Ionisation energy, minimum direct gap and electron affinity for a set of films with (001) faces

This table contains 6 films with (001) faces and their ionisation energy, minimum direct gap and electron affinity, each calculated with AM05 in SIESTA. Prior to these calculations, the structures were relaxed with r2SCAN.

```
crystal,crystal structure,film,ionisation energy (eV),minimum direct gap (eV),electron affinity (eV)
SiO2(001),C2/c,13.7 Å,6.69,1.996,4.699
TiGeO4(001),P2_1/c,4.9 Å,6.74,2.365,4.454
SiGeO4(001),P2_1/c,9.4 Å,6.88,2.560,4.322
AlGaS3(001),C2/m,6.8 Å,6.38,2.280,4.272
RuSe2(001),Pa-3,6.0 Å,4.67,0.546,4.126
SrS(001),rock salt,9.0 Å,4.15,2.626,1.527
```

The ionisation energy and the electron affinity generally rise together across the table. The tendency does not hold for SiGeO4(001) and SiO2(001). Although SiGeO4(001) has the higher ionisation energy, 6.88 eV compared with 6.69 eV, its electron affinity of 4.322 eV is smaller than the 4.699 eV of SiO2(001). For the 3 crystals that contain oxygen, the mean electron affinity is 4.492 eV. For the remaining crystals it is 3.308 eV. At 4.699 eV, the electron affinity of SiO2(001) is the largest in the set. That of SrS(001), 1.527 eV, is the smallest.